# Calculated outward shift of the neighbours, maximum shift of a host atom and density of states near the Fermi level for point defects in crystals that contain silicon

The table lists 9 point defects in crystals that contain silicon with their outward shift of the neighbours, maximum shift of a host atom and density of states near the Fermi level, calculated with GFN1-xTB in tblite.

| crystal | crystal structure | defect | mean outward shift of neighbours (Å) | max. shift of a host atom (Å) | DOS within 0.4 eV of the Fermi level (states/eV per atom) |
|---|---|---|---|---|---|
| Si4GeSnC4 | P3m1 | Si vacancy (site 3 of 4), cell of 29 atoms | 0.4 | 0.466 | 0.26 |
| TaSi5C6 | P3m1 | Si vacancy (site 2 of 5), cell of 47 atoms | 0.4 | 0.586 | 0.27 |
| Si4Ge3C | P-43m | Si-on-C antisite, cell of 32 atoms | 0.4 | 0.357 | 0.10 |
| SiGe7 | Cm | Ge-on-Si antisite, cell of 32 atoms | 0.0 | 0.031 | 0.09 |
| Si3Ge2SnC2 | P3m1 | Si-on-Ge antisite (3-fold site), cell of 32 atoms | 0.0 | 0.106 | 0.11 |
| Si3Ge4C | P3m1 | Si vacancy (site 1 of 3), cell of 31 atoms | 0.0 | 0.209 | 0.21 |
| Si3Ge3SnC | R3m | Ge vacancy (site 1 of 3), cell of 31 atoms | -0.4 | 0.484 | 0.32 |
| Si4Ge3Sn | P3m1 | Si vacancy (next to 4 Si), cell of 31 atoms | -0.6 | 2.266 | 0.26 |
| Si4Ge5Sn | R3m | Ge vacancy (site 2 of 5), cell of 29 atoms | -0.6 | 2.303 | 0.31 |

Among these crystals, the Ge-on-Si antisite in SiGe7 has the smallest maximum shift of a host atom, 0.031 Å, while that of the Ge vacancy in Si4Ge5Sn is largest, 2.303 Å. A larger maximum shift of a host atom tends to go with a higher density of states near the Fermi level in this table. The tendency does not hold for the Si vacancy in Si4Ge3Sn and the Ge vacancy in Si3Ge3SnC. Although the Si vacancy in Si4Ge3Sn has the larger maximum shift of a host atom, 2.266 Å compared with 0.484 Å, its density of states near the Fermi level of 0.26 states/eV per atom is lower than the 0.32 states/eV per atom of the Ge vacancy in Si3Ge3SnC. Of the crystals listed, 6 contain carbon. Their mean maximum shift of a host atom is 0.368 Å, compared with 1.533 Å for the others.